## Elastic constant C12, elastic constant C33 and elastic constant C13 of crystals that contain selenium

We now look at 15 crystals that contain selenium. Their elastic constant C12, elastic constant C33 and elastic constant C13, as given below, come from r2SCAN+D4 calculations carried out in the unnamed code.

| crystal | structure | C12 (GPa) | C33 (GPa) | C13 (GPa) |
|---|---|---|---|---|
| ZnSe | P4/nmm | 14 | 18.9 | 14.99 |
| Bi2Te2Se | R-3m | 19 | 28.9 | 15.83 |
| Al2TeSe | P-6m2 | 22 | 27.7 | 7.42 |
| Ga2TeSe | P-6m2 | 22 | 29.1 | 8.39 |
| In2SeS | P-3m1 | 25 | 30.6 | 11.38 |
| In2SeS | P-6m2 | 25 | 30.5 | 11.06 |
| BiSbSe3 | R3m | 25 | 33.0 | 17.36 |
| Ga4TeSe2S | P3m1 | 26 | 29.7 | 9.41 |
| Ga3InSe2S2 | P3m1 | 28 | 32.8 | 9.42 |
| Ga2SeS | P-6m2 | 29 | 33.4 | 8.98 |
| Al2SeS | P-6m2 | 29 | 30.6 | 8.22 |
| InCuSe2 | P6_3/mmc | 32 | 194.5 | 42.10 |
| CdSe | P4/nmm | 46 | 23.4 | 22.50 |
| Mg3Zn2CdSe6 | P31m | 46 | 93.4 | 37.35 |
| CsSe2O6 | Fd-3m | 72 | 259.0 | 74.69 |

Among these crystals, CsSe2O6 has the highest elastic constant C12, at 72 GPa, and ZnSe the lowest elastic constant C12, at 14 GPa. There is a general tendency for the elastic constant C12 to be higher in crystals whose elastic constant C33 is higher. Compare BiSbSe3 with CdSe. Although the elastic constant C33 of BiSbSe3 (33.0 GPa) is higher than that of CdSe (23.4 GPa), the elastic constant C12 of BiSbSe3 (25 GPa) is lower than that of CdSe (46 GPa).